# Crystals that contain potassium: band gaps

Listed here are 10 crystals that contain potassium with their band gaps, calculated at the WC level using Elk. Before these calculations, I relaxed the crystal structures with r2SCAN. Unlike the other columns, the mean atomic mass was not calculated but derived from the formula of each crystal.

| crystal | structure | band gap (eV) | mean atomic mass (u) |
|---|---|---|---|
| KMgF3 | cubic perovskite | 7.215 | 24 |
| KNbO3 | R3m | 2.289 | 36 |
| KNbO3 | P4mm | 1.559 | 36 |
| KLi2Sb | Heusler | 1.473 | 44 |
| K2PdBr4 | P4/mmm | 1.124 | 72 |
| KSnP | P6_3mc | 0.781 | 63 |
| CsKSn2P2 | P3m1 | 0.609 | 79 |
| KNbS3 | R3m | 0.479 | 46 |
| KNbSe3 | R3m | 0.147 | 74 |
| CsK | CsCl type | 0.000 | 86 |

The table shows a general trend of smaller band gaps in crystals with higher mean atomic masses. Compared with KNbS3, K2PdBr4 has a higher mean atomic mass, 72 u against 46 u. Its band gap, however, is larger: 1.124 eV for K2PdBr4 and 0.479 eV for KNbS3. The band gap is largest for KMgF3 and smallest for CsK, with values of 7.215 eV and 0.000 eV.